This table holds 9 crystals with the cubic perovskite structure that contain oxygen. For each one it gives the lattice parameter a and maximum atomic spin moment, as calculated with PBE in GPAW 26.7.0.

```
crystal   a (Å)  max. spin moment of an atom (μB)
RuPbO3   3.9839                              1.25
BaRuO3   4.0446                              1.30
CrPbO3   3.8801                              1.94
LaMnO3   3.9128                              3.27
SrVO3    3.8722                              0.33
BaVO3    3.9668                              0.35
YFeO3    3.7818                              2.36
CaVO3    3.8124                              0.30
VPbO3    3.9071                              0.63
```

For these crystals, the lattice parameter a and the maximum atomic spin moment do not seem to be related. The lattice parameter a increases steadily along CaVO3 3.8124 Å, SrVO3 3.8722 Å, BaVO3 3.9668 Å. Here one element goes down a group of the periodic table.